Screening of crystals of three elements: Fermi velocity and density of states near the Fermi level

The table below lists the Fermi velocity and density of states near the Fermi level of 11 crystals of three elements, calculated with PBE+rVV10L in VASP. Prior to these calculations, all structures were relaxed with PBE+D3(BJ).

\begin{tabular}{lrrr}
\hline
crystal & structure & mean Fermi velocity (×10⁵ m/s) & DOS within 0.2 eV of the Fermi level (states/eV per atom) \\
\hline
HfTeS & P3m1 & 3.9 & 0.230 \\
TiSeS & P3m1 & 3.7 & 0.259 \\
ZnSiN2 & P-6m2 & 5.0 & 0.274 \\
TaAsF & P3m1 & 7.2 & 0.292 \\
TaSbF & P3m1 & 5.9 & 0.366 \\
TiTeSe & P3m1 & 3.9 & 0.423 \\
Fe2AsI & P4mm & 3.1 & 0.572 \\
TaPF & P3m1 & 3.8 & 0.631 \\
Fe2PBr & P4mm & 2.5 & 0.632 \\
TaNF & P3m1 & 2.2 & 0.834 \\
TaAsBr & R3m & 2.1 & 0.959 \\
\hline
\end{tabular}

For most pairs of crystals in the table, the one with the higher density of states near the Fermi level has the lower Fermi velocity. TaAsF and HfTeS go against this tendency. TaAsF has the higher density of states near the Fermi level of the two (0.292 states/eV per atom against 0.230 states/eV per atom). Yet its Fermi velocity is higher: 7.2 ×10⁵ m/s against 3.9 ×10⁵ m/s.